### Mean nearest-neighbour distance, Young's modulus and bulk modulus of crystals that contain indium: calculated values

We calculated the mean nearest-neighbour distance, Young's modulus and bulk modulus of 13 crystals that contain indium with SevenNet-0, using SevenNet 0.13.0, and collected the results in the table below.

```
crystal       structure  mean nearest-neighbour distance (Å)  Young's modulus (GPa)  bulk modulus (GPa)
In2AsP           Pmn2_1                                 2.60                   58.8                  50
Ga5InAs6             R3                                 2.51                   63.6                  54
In5Sb2As3          Imm2                                 2.72                   36.4                  39
YAl4Ga2InO12         R3                                 1.95                  170.0                 191
AlGaIn6N8            Cm                                 2.05                  149.3                 131
GaInS3         P6_3/mmc                                 2.48                   48.9                  68
Sc2GaInO6            P1                                 2.00                  118.1                 118
Sc2InBiO6            Cm                                 2.11                  106.4                 112
Y3ScIn4O12           R3                                 2.16                  143.8                 143
YSc6InN8           C2/m                                 2.25                  257.7                 194
LiInO            P4/mmm                                 2.18                   74.5                  61
GaInAsN             R3m                                 2.27                   23.9                  70
Hf6In5         P6_3/mmc                                 2.99                   70.5                  96
```

In general, a larger mean nearest-neighbour distance went together with a lower Young's modulus, although not in every case. The tendency did not hold for Hf6In5 compared with GaInAsN: with a larger mean nearest-neighbour distance (2.99 Å against 2.27 Å), Hf6In5 had a higher Young's modulus, 70.5 GPa against 23.9 GPa. A further exception was found for YSc6InN8 and Sc2GaInO6: YSc6InN8 had the larger mean nearest-neighbour distance (2.25 Å against 2.00 Å), yet its Young's modulus of 257.7 GPa was higher than the 118.1 GPa of Sc2GaInO6. Despite a similar mean nearest-neighbour distance, 2.25 Å for YSc6InN8 and 2.27 Å for GaInAsN, their Young's modulus differed markedly, at 257.7 GPa and 23.9 GPa. The mean nearest-neighbour distance ranged from 1.95 Å for YAl4Ga2InO12 to 2.99 Å for Hf6In5.